For each of 8 crystals that contain oxygen, the table records the band gap and volume per atom as calculated with MS2 in VASP 6.6.1. Such calculations leave open whether each of these crystals can be made, and some of them exist only on paper.

```json
[
  {"crystal": "BaNbO3 (cubic perovskite)", "band gap (eV)": 0.0, "volume per atom (Å³)": 14.0},
  {"crystal": "TaNbAg2O6 (R-3)", "band gap (eV)": 1.5, "volume per atom (Å³)": 12.2},
  {"crystal": "NaLaTi2O6 (I-42m)", "band gap (eV)": 2.5, "volume per atom (Å³)": 11.5},
  {"crystal": "HfGeO4 (I4_1/amd)", "band gap (eV)": 4.7, "volume per atom (Å³)": 11.4},
  {"crystal": "GeSnO4 (Cmmm)", "band gap (eV)": 1.3, "volume per atom (Å³)": 10.8},
  {"crystal": "Li2TaVO6 (P4/m)", "band gap (eV)": 1.1, "volume per atom (Å³)": 10.4},
  {"crystal": "Li2TaAsO6 (P4/m)", "band gap (eV)": 1.2, "volume per atom (Å³)": 10.2},
  {"crystal": "Ga2O3 (R-3c)", "band gap (eV)": 3.0, "volume per atom (Å³)": 9.6}
]
```

Sorting the crystals by band gap leaves the volume per atom without any clear pattern.